We calculated the minimum direct gaps for 14 crystals that contain tin using PBE+D3 in CP2K, and the results are gathered in the table. The crystal structures were relaxed beforehand with PBE+D3(BJ), a different method from the one used for the values here. No calculation is behind the mean atomic mass. It is fixed by the composition given in the formula.

| crystal | structure | mean atomic mass (u) | minimum direct gap (eV) |
|---|---|---|---|
| SnPbAs2 | R3m | 118.94 | 0.329 |
| Sn4Se7S | Pm | 88.31 | 0.549 |
| SnSe2 | CdI2 type | 92.22 | 0.771 |
| Sn4Se5S3 | Cm | 80.49 | 0.801 |
| Sn3Se5S | P3m1 | 87.01 | 0.814 |
| SnSeS | Cm | 76.58 | 0.837 |
| ZnSn2O3 | P2_1/m | 58.47 | 0.872 |
| SnSeS | C2/m | 76.58 | 0.935 |
| ZnSnO2 | P4mm | 54.02 | 1.033 |
| Sn2SeS3 | Pm | 68.76 | 1.075 |
| Sn4SeS7 | Cm | 64.85 | 1.132 |
| CdSn3O4 | P4mm | 66.57 | 1.228 |
| SnS2 | P6_3mc | 60.94 | 1.445 |
| SnS2 | CdI2 type | 60.94 | 1.627 |

There is a general tendency for a higher mean atomic mass to go with a smaller minimum direct gap. Do not expect it to hold for every pair. CdSn3O4 runs against this trend. Its mean atomic mass is higher than that of ZnSn2O3 (66.57 u against 58.47 u), yet its minimum direct gap is larger (1.228 eV against 0.872 eV). SnS2 (P6_3mc) is another exception. Its mean atomic mass is higher than that of ZnSnO2 (60.94 u against 54.02 u), yet its minimum direct gap, at 1.445 eV, is larger than the 1.033 eV of ZnSnO2. Of all entries, SnS2 (CdI2 type) has the largest minimum direct gap (1.627 eV) and SnPbAs2 has the smallest minimum direct gap (0.329 eV).